Calculated density of states near the Fermi level, distance to the site's neighbours and change in volume per atom for 8 palladium-doped crystals. Method r2SCAN, program VASP.

```
crystal   crystal structure                      defect  DOS within 0.4 eV of the Fermi level (states/eV per atom)  mean distance to neighbours (Å)  change in volume (%)
InCu2Ag3              P-6m2  Pd-doped, cell of 24 atoms                                                      0.266                             2.90                -0.839
Ag3Pt            Cu3Au type  Pd-doped, cell of 32 atoms                                                      0.290                             2.87                -0.018
MgAu              CsCl type  Pd-doped, cell of 32 atoms                                                      0.259                             2.80                -0.690
In2Pt          antifluorite  Pd-doped, cell of 24 atoms                                                      0.397                             2.77                -0.052
TaNbRu6              P4/mmm  Pd-doped, cell of 32 atoms                                                      1.035                             2.76                 0.131
PtRu2                   R32  Pd-doped, cell of 24 atoms                                                      1.154                             2.74                 0.496
Al2CoRu                R-3m  Pd-doped, cell of 32 atoms                                                      0.417                             2.72                 1.201
CoNiSi4                Pmmn  Pd-doped, cell of 24 atoms                                                      0.155                             2.44                 3.007
```

Where the change in volume per atom is larger, the distance to the site's neighbours is mostly smaller. Pd-doped Ag3Pt vs Pd-doped MgAu: the change in volume per atom of Pd-doped Ag3Pt is larger (-0.018 % vs -0.690 %), its distance to the site's neighbours larger (2.87 Å vs 2.80 Å). Contrary to the trend. Of all entries, Pd-doped CoNiSi4 has the largest change in volume per atom and Pd-doped InCu2Ag3 the smallest (3.007 % and -0.839 %).